### Data set: maximum zone-centre phonon frequency without LO shift, Young's modulus and minimum optical phonon frequency of crystals of three elements

Here we report the maximum zone-centre phonon frequency without LO shift, Young's modulus and minimum optical phonon frequency for 8 crystals of three elements, all calculated with MACE-MPA-0 using MACE.

| crystal | max. phonon at Γ, no LO shift (cm⁻¹) | Young's modulus (GPa) | min. optical phonon at Γ (cm⁻¹) |
|---|---|---|---|
| Hf3WO8 (Cmmm) | 708.71 | 196.54 | 87.3 |
| V2HgS4 (spinel) | 334.73 | 71.52 | −48.7 |
| Al3SbAs2 (Imm2) | 324.90 | 79.46 | 79.0 |
| GaAlSb2 (Pmc2_1) | 285.56 | 66.16 | 44.6 |
| LiIn2Cu3 (P-6m2) | 270.82 | 23.16 | 34.1 |
| FeCoPt (C2/m) | 222.91 | 199.52 | 82.8 |
| Ni3Sn2Sb2 (Cm) | 218.59 | 113.11 | 84.8 |
| Zn3In2Ni3 (Pmm2) | 200.84 | 85.05 | 70.3 |

As a rule, though not without exceptions, the Young's modulus is higher where the minimum optical phonon frequency is higher. The tendency does not hold for Hf3WO8 and FeCoPt. Although Hf3WO8 has a higher minimum optical phonon frequency (87.3 cm⁻¹, against 82.8 cm⁻¹ for FeCoPt), its Young's modulus of 196.54 GPa is lower than the 199.52 GPa of FeCoPt. At 199.52 GPa, the Young's modulus of FeCoPt is the highest in the table. LiIn2Cu3 sits at the other end with 23.16 GPa.

In the table of phonon frequencies, the minus sign denotes an imaginary frequency. A structure with an imaginary frequency is not stable as it stands.